The table below lists the surface energy and mean nearest-neighbour distance of 11 films with (001) faces, calculated with PET-OMat-S in UPET.

| crystal | crystal structure | film | surface energy (J/m²) | mean nearest-neighbour distance (Å) |
|---|---|---|---|---|
| SiC(001) | rock salt | 12.2 Å | 1.2 | 2.01 |
| TaW2(001) | Fmmm | 20.3 Å | 3.2 | 2.74 |
| Ti7C2N5(001) | C2/m | 13.2 Å | 2.1 | 2.05 |
| SrLaI4(001) | C2/c | 9.3 Å | 0.2 | 3.27 |
| Ni2Cu3(001) | C2/m | 4.0 Å | 2.4 | 2.42 |
| FeTe2(001) | Pnnm | 11.5 Å | 0.8 | 2.50 |
| PdSi(001) | Pnma | 9.2 Å | 1.3 | 2.44 |
| Ni2Pt(001) | Immm | 11.6 Å | 2.0 | 2.53 |
| Pt4Ru(001) | Immm | 20.7 Å | 1.8 | 2.72 |
| MgZnO2(001) | I4_1/amd | 10.6 Å | 0.7 | 2.13 |
| Al3Ru2(001) | I4/mmm | 7.2 Å | 1.2 | 2.54 |

The mean nearest-neighbour distance does not appear to follow the surface energy in any consistent way here. The largest mean nearest-neighbour distance in the table belongs to SrLaI4(001), at 3.27 Å, and the smallest to SiC(001), at 2.01 Å.